**Results for crystals that contain antimony: mean nearest-neighbour distance, density and degree of spin polarisation near the Fermi level**

The table below holds the mean nearest-neighbour distance, density and degree of spin polarisation near the Fermi level of 6 crystals that contain antimony. All values were calculated with PBE in Quantum ESPRESSO.

```
crystal                mean nearest-neighbour distance (Å)  density (g/cm³)  degree of spin polarisation (%)
Mn2CoCuSb2 (R3m)                                    2.5260              7.5                             96.1
BaCrSb2 (I4/mmm)                                    3.0789              5.8                             78.9
MnPdSb (half-Heusler)                               2.6941              7.8                             46.7
FeCu3Sb2 (P4mm)                                     2.6159              8.2                             42.5
MnAuSb (half-Heusler)                               2.7922              9.3                             33.3
MnPd2Sb (Heusler)                                   2.8033              9.5                             16.4
```

In the table, the highest density belongs to MnPd2Sb (9.5 g/cm³) and the lowest density to BaCrSb2 (5.8 g/cm³). The degree of spin polarisation near the Fermi level and the density tend to move in opposite directions across the table. A counterexample is Mn2CoCuSb2, whose degree of spin polarisation near the Fermi level of 96.1 % is higher than the 78.9 % of BaCrSb2, while its density, 7.5 g/cm³, is higher than the 5.8 g/cm³ found for BaCrSb2.